The table below gives the calculated densities of states near the Fermi level of 15 crystals that contain tellurium, obtained with r2SCAN+rVV10 in VASP. Before the calculations, the structures were relaxed using PBE+D3(BJ). The mean atomic mass is not a calculated result but follows from the formula.

```
crystal      structure  DOS within 0.2 eV of the Fermi level (states/eV per atom)  mean atomic mass (u)
Nb2TeSe3          P3m1                                                      0.924                    92
ReTeSe           P-3m1                                                      0.731                   131
TiMoTe2S2        P-6m2                                                      0.616                    77
TiSn2Te6         P-3m1                                                      0.489                   117
VPt2Te2Se4       P-3m1                                                      0.473                   112
ReSnTeS3          P3m1                                                      0.472                    88
Pt3TeSe4S           Cm                                                      0.410                   118
HfTiTe4          P-3m1                                                      0.331                   123
VTeSe            P-6m2                                                      0.312                    86
Pt2TeSe3          P3m1                                                      0.269                   126
Zr2Te2SeS         P3m1                                                      0.181                    91
VMoTe2S2          P3m1                                                      0.154                    78
Sn3TeSe5          P3m1                                                      0.146                    98
ZrHf2Te3Se3         Cm                                                      0.128                   119
ZrSnTeSe3         P3m1                                                      0.113                    96
```

Nb2TeSe3 has the highest density of states near the Fermi level in the table (0.924 states/eV per atom), and ZrSnTeSe3 the lowest density of states near the Fermi level (0.113 states/eV per atom). We see no obvious link between density of states near the Fermi level and mean atomic mass in this set. Although their densities of states near the Fermi level are close, at 0.473 states/eV per atom for VPt2Te2Se4 and 0.472 states/eV per atom for ReSnTeS3, the mean atomic masses differ clearly: 112 u against 88 u.